Results for films with (10-10) faces: mean nearest-neighbour distance and surface energy

For 11 films with (10-10) faces, I calculated the mean nearest-neighbour distance and surface energy with SevenNet-0 in SevenNet, and the results are in the table below.

```
crystal            crystal structure    film  mean nearest-neighbour distance (Å)  surface energy (J/m²)
Sc2Pb(10-10)                P6_3/mmc  17.8 Å                                3.025                   1.05
YGaPb(10-10)                   P-62m   6.6 Å                                2.948                   0.75
MgTe(10-10)                 wurtzite   4.0 Å                                2.766                   0.24
Ti3Nb3Bi2(10-10)                 R32   4.3 Å                                2.723                   1.22
LiPt2Sn(10-10)              P6_3/mmc   3.9 Å                                2.611                   1.16
ZrAlNi(10-10)                  P-62m  11.9 Å                                2.562                   1.71
FePd(10-10)                NiAs type   7.0 Å                                2.559                   1.48
Al4NiIr2Ru(10-10)               R-3m   6.0 Å                                2.458                   2.20
NiCu(10-10)                     R-3m   5.8 Å                                2.427                   1.64
W2Mo(10-10)                CdI2 type   3.9 Å                                2.301                   4.64
NbN(10-10)                 NiAs type   5.2 Å                                2.139                   1.45
```

Sc2Pb(10-10) has the largest mean nearest-neighbour distance in the table, at 3.025 Å, and NbN(10-10) the smallest, at 2.139 Å. On the whole, the mean nearest-neighbour distance falls as the surface energy rises in this table. Against this, ZrAlNi(10-10) has a higher surface energy than NbN(10-10) (1.71 J/m² against 1.45 J/m²), while its mean nearest-neighbour distance is larger: 2.562 Å against 2.139 Å.